A table of crystals of space group P2: band gaps

Using PBE in GPAW, we calculated the band gaps of 17 crystals of space group P2, and the results are collected in the table below. Each structure had first been relaxed with PBEsol, a separate method from that used for the calculations themselves. Unlike the other columns, the mean atomic mass was not calculated but simply read off the chemical formula.

\begin{tabular}{lrr}
\hline
crystal & mean atomic mass (u) & band gap (eV) \\
\hline
HfSiSnO6 & 47 & 3.468 \\
ZrHfTiGeO8 & 43 & 3.140 \\
Zr2TiVSi8 & 42 & 0.000 \\
ScTa2AlO8 & 47 & 3.594 \\
Ti2Al5Ni & 36 & 0.000 \\
Zr2TiTaSi8 & 53 & 0.000 \\
SiSn3O8 & 43 & 1.712 \\
ZrGePbO6 & 52 & 2.261 \\
TaNbTe4Se4 & 110 & 0.000 \\
Ti2Al5Pt & 53 & 0.000 \\
Lu2TaNbO8 & 63 & 3.563 \\
ZrHfGe2O8 & 45 & 3.591 \\
InAu9Sn2 & 177 & 0.000 \\
ZnCdW2O8 & 56 & 2.907 \\
ZnHgS2 & 83 & 0.451 \\
LaScTa2O8 & 56 & 3.958 \\
WGePbO6 & 62 & 3.423 \\
\hline
\end{tabular}

Knowing the mean atomic mass of a crystal in this table tells one little about its band gap. Zr2TiTaSi8 (53 u) and ZrGePbO6 (52 u) are a near match in mean atomic mass. In band gap, however, they stand well apart, at 0.000 eV and 2.261 eV. Averaged over the 10 crystals that contain oxygen, the band gap is 3.162 eV. For the others, it is 0.064 eV.

Calculations of this type do not settle whether every crystal listed here can be made, and some of them are purely hypothetical.